**The density and volume per atom of crystals that contain oxygen**

Here we summarize PBEsol calculations in VASP 6.6.1 of the density and volume per atom for 16 crystals that contain oxygen.

| crystal | structure | density (g/cm³) | volume per atom (Å³) |
|---|---|---|---|
| SiGeO4 | Ima2 | 2.2 | 20.554 |
| BaCaCd2O4 | P4/mmm | 6.1 | 15.888 |
| CsCdN3O6 | R3 | 4.0 | 14.629 |
| CsOs2O6 | Fd-3m | 7.7 | 14.624 |
| Zr2SnPbO6 | R3m | 6.9 | 14.523 |
| ScBiO3 | R3m | 6.9 | 14.458 |
| ZrFePbBiO6 | Imm2 | 7.8 | 14.021 |
| TiSiCO6 | P2 | 2.5 | 13.362 |
| CaAgO2 | Cmme | 5.7 | 13.086 |
| Mg2CrSeO8 | Amm2 | 3.5 | 12.139 |
| HfSiO4 | C2/m | 6.3 | 11.896 |
| LaYScAlO6 | I-4 | 5.7 | 11.456 |
| InCuH2O2 | C2 | 5.2 | 11.375 |
| HfNb2O6 | P-3m1 | 8.4 | 10.162 |
| Mn3Co3S2O4 | C2/m | 6.5 | 10.057 |
| MgCO3 | R-3c | 3.0 | 9.283 |

- Knowing the volume per atom of a crystal here tells you little about its density.
- Mean atomic mass divided by volume per atom gives the density. In units of u and Å³ this has to be multiplied by 1.6605 to come out in g/cm³.
- The density is highest for HfNb2O6, with 8.4 g/cm³, and lowest for SiGeO4, with 2.2 g/cm³.